The table lists the effective electron mass and band gap of 7 crystals that contain iodine, as calculated at the GLLB-SC level with GPAW. Structural relaxation had been performed with r2SCAN+D3(BJ) before the calculations reported here. The mean atomic mass is not a result of the calculations but follows directly from the chemical formula.

| crystal | structure | electron mass (mₑ) | mean atomic mass (u) | band gap (eV) |
|---|---|---|---|---|
| Hg2ICl | I4mm | 0.35 | 141 | 2.66 |
| SbI3 | P6_3 | 0.50 | 126 | 2.70 |
| AsI3 | R-3 | 0.67 | 114 | 3.32 |
| BiSbS2I2 | Pmn2_1 | 0.40 | 108 | 2.78 |
| PI3 | R-3 | 0.79 | 103 | 3.08 |
| CuI | P3m1 | 0.23 | 95 | 3.12 |
| Be4I5Br3 | P1 | 0.90 | 76 | 6.80 |

Where the band gap is larger, the mean atomic mass is mostly lower. A departure from this tendency is seen for AsI3 and PI3. Although the band gap of AsI3 (3.32 eV) is larger than that of PI3 (3.08 eV), its mean atomic mass is higher, at 114 u against 103 u. Among the crystals listed, the band gap is largest for Be4I5Br3, at 6.80 eV, and smallest for Hg2ICl, at 2.66 eV.